Crystals of three elements: volume per atom and transverse speed of sound

The table lists the volume per atom and transverse speed of sound of 17 crystals of three elements. All values were calculated with rigid-ion Morse in LAMMPS.

| crystal | structure | volume per atom (Å³) | transverse speed of sound (km/s) |
|---|---|---|---|
| Al4SiO8 | C2/m | 9.235 | 5.237 |
| Sc2Si2O7 | C2/m | 11.658 | 5.022 |
| ZrGeO4 | Cmmm | 11.059 | 4.870 |
| Zr3GeO8 | C2/m | 11.903 | 4.727 |
| TiSnO4 | P-42_1m | 11.200 | 4.694 |
| Ti2Sn3O10 | P-42_1m | 11.374 | 4.532 |
| Mg4Zn3O7 | Cm | 9.322 | 4.528 |
| SnSiO4 | Pnc2 | 10.524 | 4.386 |
| Zr2GeO6 | P-3m1 | 10.382 | 4.314 |
| SrSnO3 | cubic perovskite | 13.464 | 3.849 |
| BaCa3O4 | C2/m | 15.176 | 3.377 |
| SrZn2O3 | Immm | 12.075 | 3.129 |
| Mg3Zn4O7 | R3m | 11.847 | 2.769 |
| Ba2SnO4 | I4/mmm | 16.361 | 2.710 |
| Ti2GeO6 | C2 | 18.466 | 2.663 |
| BaSr5O6 | P-62m | 17.770 | 2.594 |
| Ba6GeO8 | Fm-3m | 20.222 | 2.525 |

In most cases, where the transverse speed of sound is higher, the volume per atom is smaller. Compare Sc2Si2O7 and Mg4Zn3O7. Sc2Si2O7 has the higher transverse speed of sound, 5.022 km/s against 4.528 km/s. Its volume per atom, 11.658 Å³, is still larger than the 9.322 Å³ of Mg4Zn3O7. Split the table by whether the crystals contain barium. The 4 that do have a mean transverse speed of sound of 2.801 km/s. The others have 4.209 km/s.